### Transverse speed of sound, estimated Vickers hardness, longitudinal speed of sound and formation energy of crystals that contain phosphorus

Here we have 7 crystals that contain phosphorus, and for each of them the transverse speed of sound, estimated Vickers hardness, longitudinal speed of sound and formation energy as calculated with r2SCAN. The calculations were run in VASP 6.6.1.

| crystal | structure | transverse speed of sound (km/s) | estimated Vickers hardness (GPa) | longitudinal speed of sound (km/s) | formation energy (eV/atom) |
|---|---|---|---|---|---|
| B4PN3 | P-43m | 9.161 | 41.67 | 14.2 | -0.6328 |
| BP | wurtzite | 7.682 | 26.57 | 11.7 | -0.4804 |
| GaP | wurtzite | 3.745 | 8.75 | 6.3 | -0.5111 |
| Al3SbAsP | Imm2 | 3.435 | 6.32 | 6.0 | -0.4913 |
| AlGa2As2P | Imm2 | 3.359 | 7.46 | 5.8 | -0.5353 |
| In2PN | P-4m2 | 2.641 | 5.93 | 5.1 | -0.0887 |
| In2AsP | P-4m2 | 2.499 | 4.85 | 4.5 | -0.3769 |

There is an inverse tendency here: a higher formation energy usually comes with a lower estimated Vickers hardness. BP does not fit this tendency: its formation energy is higher than that of AlGa2As2P (-0.4804 eV/atom against -0.5353 eV/atom), yet its estimated Vickers hardness is higher (26.57 GPa against 7.46 GPa). The formation energy spans from -0.6328 eV/atom for B4PN3 up to -0.0887 eV/atom for In2PN.